# Calculated Fermi velocity and formation energy of crystals that contain niobium

We calculated the Fermi velocity and formation energy of 9 crystals that contain niobium with PBE, using Quantum ESPRESSO, and the results are listed below. The mean atomic mass does not come out of the calculations but follows from the chemical formula.

| crystal | mean Fermi velocity (×10⁵ m/s) | formation energy (eV/atom) | mean atomic mass (u) |
|---|---|---|---|
| NbVN2 (P-6m2) | 3.2 | -1.12 | 43 |
| TiNbB2 (Amm2) | 4.3 | -0.83 | 41 |
| TaNbC2 (P4/mmm) | 8.5 | -0.64 | 74 |
| Nb2CN (P3m1) | 3.5 | -0.38 | 53 |
| Nb3Si (Cu3Au type) | 3.0 | -0.25 | 77 |
| NbAl (WC type) | 4.8 | -0.19 | 60 |
| NbWSiC (R3m) | 3.9 | -0.17 | 79 |
| NbAl2Ni (Heusler) | 2.6 | -0.17 | 51 |
| NbAg3 (Cu3Au type) | 1.8 | 0.57 | 104 |

NbAg3 comes out on top in formation energy, at 0.57 eV/atom, while NbVN2 sits at the bottom with -1.12 eV/atom. On the whole, a higher mean atomic mass goes with a higher formation energy in this table. Expect some exceptions. The tendency does not hold for TaNbC2 and NbAl2Ni. The mean atomic mass of TaNbC2 is 74 u and that of NbAl2Ni is 51 u, but the formation energy of TaNbC2 (-0.64 eV/atom) is lower than that of NbAl2Ni (-0.17 eV/atom).